Maximum atomic spin moment, volume per atom and formation energy: results for crystals of space group Imma

For 10 crystals of space group Imma, maximum atomic spin moment, volume per atom and formation energy were calculated with PBE+U using VASP. The results are listed below. The mean atomic mass is not a calculated result. It follows from the formula.

```
crystal,max. spin moment of an atom (μB),mean atomic mass (u),volume per atom (Å³),formation energy (eV/atom)
KMgMnF6,3.81,26,15.5,-3.227
BaNaCo2F7,2.79,37,14.7,-2.968
ScCoAg2F7,2.79,41,14.7,-2.641
VZnAg2F7,1.90,42,14.3,-2.339
CrFeAg2F7,3.79,42,14.3,-2.274
VMnO4,3.82,28,11.1,-2.187
VZn2O4,1.01,35,11.1,-2.063
LiMnCoO4,3.16,26,9.6,-1.868
ZnGaCoO4,0.00,37,10.3,-1.833
InFeCoO4,4.28,42,12.1,-1.670
```

Volume per atom and formation energy tend to move in opposite directions: where volume per atom is larger, formation energy is usually lower. Compare InFeCoO4 and LiMnCoO4: InFeCoO4 has the larger volume per atom (12.1 Å³, 9.6 Å³), yet its formation energy of -1.670 eV/atom is higher than that of LiMnCoO4, -1.868 eV/atom.